For 18 point defects in crystals that contain germanium, the table gives the density of states near the Fermi level and substitution energy as calculated with PBEsol in VASP.

```
crystal	crystal structure	defect	DOS within 0.4 eV of the Fermi level (states/eV per atom)	substitution energy (eV)
Mn2Ge	P6_3/mmc	Sb-doped, cell of 36 atoms	1.0	0.973
PdIrGe	P4/nmm	Si-doped, cell of 24 atoms	0.7	-0.923
Ni2Ge	P6_3/mmc	Si-doped, cell of 36 atoms	0.6	-0.692
SrPd2Ge2	I4/mmm	Pt-doped, cell of 25 atoms	0.5	-0.139
Ni6Pt2Si3Ge	Pm	Al-doped, cell of 24 atoms	0.4	-0.434
PdPtSiGe	Pm	Ir-doped, cell of 32 atoms	0.3	-0.020
Si7Ge	R3	Sb-doped, cell of 32 atoms	0.2	0.555
SiGe2Pb	P-4m2	Bi-doped, cell of 32 atoms	0.2	0.730
Si3Ge2Sn	P3m1	Sb-doped, cell of 24 atoms	0.2	0.420
SiGe2C	P3m1	Mn-doped, cell of 32 atoms	0.2	0.610
W2MoSi5Ge	Cm	Al-doped, cell of 36 atoms	0.2	-0.514
Si3Ge2C	I-4m2	B-doped, cell of 30 atoms	0.2	-0.965
Ge	diamond	Sb-doped, cell of 32 atoms	0.1	0.882
Ge2PbC3	P3m1	B-doped, cell of 24 atoms	0.1	0.239
Si2GeSn	P3m1	Pb-doped, cell of 36 atoms	0.1	0.750
Cd3GeS4	R3m	Ga-doped, cell of 32 atoms	0.1	-0.218
Ge3Sn	R3m	Si-doped, +0.5% biaxial strain in the (0001) plane, cell of 28 atoms	0.1	0.136
Si4GeC3	P-43m	H-doped, cell of 32 atoms	0.1	-1.271
```

No tendency connects the substitution energy with the density of states near the Fermi level among these crystals. The substitution energy ranges from -1.271 eV for H-doped Si4GeC3 to 0.973 eV for Sb-doped Mn2Ge.